**Point defects in crystals that contain scandium: calculated maximum atomic spin moment and gap between filled and empty levels**

Consider the 14 point defects in crystals that contain scandium in the table below, whose maximum atomic spin moment and gap between filled and empty levels have been obtained from HSE06 calculations run in the unnamed code. The crystal structures used here had been relaxed beforehand with another method, PBE.

```
crystal    crystal structure                                               defect  max. spin moment of an atom (μB)  gap between filled and empty levels (eV)
Sc2Si2O7                C2/m                           Ti-doped, cell of 55 atoms                              0.74                                       3.3
ScInN2                  R-3m                           Fe-doped, cell of 32 atoms                              3.93                                       1.7
YSc2Al3N6                 Cm           Al vacancy (6-fold site), cell of 23 atoms                              0.26                                       1.4
ScGaIn2O6                 R3                         Sc vacancy, cell of 39 atoms                              0.63                                       1.3
ScB3O6                    C2                           Pb-doped, cell of 40 atoms                              0.17                                       1.2
ScInO3                   R3c                           Pb-doped, cell of 40 atoms                              0.17                                       1.1
Sc2O3                   R-3c                                               25% Pb                              0.19                                       0.8
ScAlN2                Pmn2_1  N vacancy (next to 3 Al and 1 Sc), cell of 31 atoms                              0.11                                       0.7
ScAlIn2N4              P-42m                                             12.5% Cd                              0.16                                       0.5
ScAlMgO4                 R3m                           Cd-doped, cell of 28 atoms                              0.35                                       0.4
Sc3In2N5                C2/m                           Pb-doped, cell of 30 atoms                              0.16                                       0.3
ScAl3O6                   R3           Al vacancy (site 2 of 3), cell of 39 atoms                              0.53                                       0.3
ScInCdO4                 R3m                         In vacancy, cell of 27 atoms                              0.61                                       0.0
ScTaO4                  C2/c                         Sc vacancy, cell of 23 atoms                              0.63                                       0.0
```

Sorting the crystals by maximum atomic spin moment leaves the gap between filled and empty levels scattered, so within this table the two are not clearly related.